Below are calculated values of mean nearest-neighbour distance, minimum direct gap and formation energy for 7 crystals of four elements. The calculations used PW91 in SIESTA.

```json
[
  {"crystal": "Sr3LiTaO6", "structure": "R-3c", "mean nearest-neighbour distance (Å)": 2.17, "minimum direct gap (eV)": 3.8, "formation energy (eV/atom)": -3.0964},
  {"crystal": "SrCaHf2O6", "structure": "P4/mmm", "mean nearest-neighbour distance (Å)": 2.23, "minimum direct gap (eV)": 3.7, "formation energy (eV/atom)": -3.4416},
  {"crystal": "BaSrHf2O6", "structure": "Fm-3m", "mean nearest-neighbour distance (Å)": 2.26, "minimum direct gap (eV)": 3.6, "formation energy (eV/atom)": -3.5890},
  {"crystal": "Li2TiWO6", "structure": "R3", "mean nearest-neighbour distance (Å)": 1.91, "minimum direct gap (eV)": 3.6, "formation energy (eV/atom)": -2.5642},
  {"crystal": "SrCaZr2O6", "structure": "P4/mmm", "mean nearest-neighbour distance (Å)": 2.25, "minimum direct gap (eV)": 3.3, "formation energy (eV/atom)": -3.3640},
  {"crystal": "Y2BeAs2Te", "structure": "P-6m2", "mean nearest-neighbour distance (Å)": 2.51, "minimum direct gap (eV)": 1.6, "formation energy (eV/atom)": -0.8613},
  {"crystal": "La4Se3S2O2", "structure": "Amm2", "mean nearest-neighbour distance (Å)": 2.60, "minimum direct gap (eV)": 1.0, "formation energy (eV/atom)": -2.2187}
]
```

In this table, the mean nearest-neighbour distance tends to be smaller where the minimum direct gap is larger. Compare SrCaHf2O6 with Li2TiWO6. The minimum direct gap of SrCaHf2O6 is larger, at 3.7 eV versus 3.6 eV. Its mean nearest-neighbour distance, at 2.23 Å versus 1.91 Å, is larger all the same. The mean nearest-neighbour distance ranges from 1.91 Å for Li2TiWO6 to 2.60 Å for La4Se3S2O2.